**Results for sheets that contain sulfur: effective electron mass and minimum direct gap**

The table below lists the effective electron mass and minimum direct gap of 11 sheets that contain sulfur, all calculated with LDA in GPAW 26.7.0. The structures used here were relaxed beforehand with r2SCAN+D3(BJ).

| crystal | form | electron mass (mₑ) | minimum direct gap (eV) |
|---|---|---|---|
| HfS2 | single layer | 0.417 | 1.899 |
| WS2 | single layer | 0.314 | 1.889 |
| W2MoSeS5 | single layer | 0.388 | 1.745 |
| WSeS | 4 layers | 0.557 | 1.668 |
| Ga4Se3S | 2 layers | 0.156 | 1.573 |
| Hf3SeS5 | 2 layers | 0.407 | 1.444 |
| Ga2SeS | 3 layers | 0.167 | 1.363 |
| Ga4TeSeS2 | single layer | 0.184 | 1.278 |
| Hf3Se5S | 2 layers | 0.353 | 1.259 |
| HfPtSe2S2 | single layer | 0.389 | 0.883 |
| Zr2Se3S | 2 layers | 0.385 | 0.394 |

The effective electron mass does not follow the minimum direct gap in any obvious pattern within this set.